For this part of the work we calculated the volume per atom and elastic constant C11 of 8 crystals of three elements, using MACE-MPA-0 as implemented in MACE, and the results are collected in the table below.

| crystal | structure | volume per atom (Å³) | C11 (GPa) |
|---|---|---|---|
| CoCuPt | I4mm | 13.114 | 309 |
| In5P3N2 | R3m | 21.931 | 122 |
| Zr2VN3 | I4/mmm | 11.375 | 399 |
| MgNbC2 | P4/mmm | 11.377 | 357 |
| TiAlNi | P3m1 | 14.059 | 147 |
| BaPbO2 | P4/mmm | 20.051 | 118 |
| FeNi3Pt4 | P-4m2 | 13.656 | 301 |
| LiYO2 | P6_3/mmc | 15.549 | 168 |

On the whole, crystals with a larger volume per atom tend to have a lower elastic constant C11, although the trend is not without exceptions. Against this trend, In5P3N2 combines a larger volume per atom than BaPbO2 (21.931 Å³ versus 20.051 Å³) with an elastic constant C11 that is higher (122 GPa versus 118 GPa). Among these crystals, In5P3N2 has the largest volume per atom, at 21.931 Å³, while Zr2VN3 has the smallest, at 11.375 Å³.